**Calculated volume per atom and density of crystals of three elements**

Calculations with PBE in VASP 6.6.1 provided the volume per atom and density of 14 crystals of three elements, which are listed in the table below. The column with the mean atomic mass is derived from the formula and not from any calculation.

```
crystal            mean atomic mass (u)  volume per atom (Å³)  density (g/cm³)
Ti5Si2S (I4/mmm)                     41                 17.34              3.9
Ga3BAs4 (I-42m)                      65                 20.90              5.2
K3TaH6 (Fm-3m)                       30                 17.47              2.9
ScBiTe3 (P4mm)                      127                 34.56              6.1
AlSi2N (P3m1)                        24                 15.44              2.6
Ca2Li2Pb (P4/mmm)                    60                 29.55              3.4
ScB2P3 (P3m1)                        27                 13.72              3.2
Al2BN3 (Cm)                          18                  9.71              3.0
Cd3SeS2 (P6_3mc)                     80                 27.60              4.8
GaInO2 (Pmmm)                        54                 16.32              5.5
In2SiS (P3m1)                        72                 29.40              4.1
LuPdO2 (P6/mmm)                      78                 16.55              7.9
Be3CdSe4 (I4/mmm)                    57                 17.51              5.4
Na4BeHg2 (P3m1)                      72                 26.52              4.5
```

The density ranges from 2.6 g/cm³ for AlSi2N to 7.9 g/cm³ for LuPdO2. In general, a higher mean atomic mass goes with a higher density, although the trend is not strict.

One counterexample is In2SiS, whose mean atomic mass of 72 u is higher than that of GaInO2 (54 u). Its density of 4.1 g/cm³ is nevertheless lower than the 5.5 g/cm³ found for GaInO2. The smaller density of In2SiS relative to GaInO2 comes from the volume per atom alone: 29.40 Å³ for In2SiS and 16.32 Å³ for GaInO2. This outweighs the heavier atoms of In2SiS.